**Substitution energy, change in volume per atom and distance to the site's neighbours of point defects in crystals that contain thallium**

We list 7 point defects in crystals that contain thallium in the table below. Each row shows the substitution energy, change in volume per atom and distance to the site's neighbours of one crystal. These values were computed with PBE in the unnamed plane-wave code.

```json
[
  {"crystal": "Tl6BiSb5", "crystal structure": "P-4m2", "defect": "Cd-doped, cell of 24 atoms", "substitution energy (eV)": -0.15, "change in volume (%)": -1.25, "mean distance to neighbours (Å)": 2.8565},
  {"crystal": "AlTlAsP", "crystal structure": "R3m", "defect": "Ti-doped, cell of 32 atoms", "substitution energy (eV)": -1.15, "change in volume (%)": -1.45, "mean distance to neighbours (Å)": 2.4537},
  {"crystal": "La3Ga2In3Tl", "crystal structure": "P3", "defect": "Pb-doped, cell of 27 atoms", "substitution energy (eV)": 0.18, "change in volume (%)": 1.85, "mean distance to neighbours (Å)": 3.2962},
  {"crystal": "InTlP2S7", "crystal structure": "C2", "defect": "As-doped, cell of 33 atoms", "substitution energy (eV)": 1.05, "change in volume (%)": 1.19, "mean distance to neighbours (Å)": 2.2055},
  {"crystal": "Mn2GaTlCo4", "crystal structure": "R-3m", "defect": "Fe-doped, cell of 32 atoms", "substitution energy (eV)": -0.03, "change in volume (%)": 0.05, "mean distance to neighbours (Å)": 2.7179},
  {"crystal": "InTlP2", "crystal structure": "Cm", "defect": "Si-doped, −2% biaxial strain in the (11-20) plane, cell of 36 atoms", "substitution energy (eV)": 0.68, "change in volume (%)": -0.54, "mean distance to neighbours (Å)": 2.3190},
  {"crystal": "Tl", "crystal structure": "hcp", "defect": "Sn-doped, −1% biaxial strain in the (0001) plane, cell of 36 atoms", "substitution energy (eV)": 0.08, "change in volume (%)": -0.26, "mean distance to neighbours (Å)": 3.5019}
]
```

No crystal in the table has a substitution energy above that of As-doped InTlP2S7, which is 1.05 eV. None has a substitution energy below that of Ti-doped AlTlAsP, which is -1.15 eV. Where the change in volume per atom is larger, the substitution energy is usually higher too. Compare Fe-doped Mn2GaTlCo4 with Si-doped InTlP2. The change in volume per atom is larger for Fe-doped Mn2GaTlCo4 (0.05 % against -0.54 %). The substitution energy is lower for Fe-doped Mn2GaTlCo4 (-0.03 eV against 0.68 eV). This runs against the tendency.

All defects here carry no charge. The energies refer to exchanging atoms with the pure elements.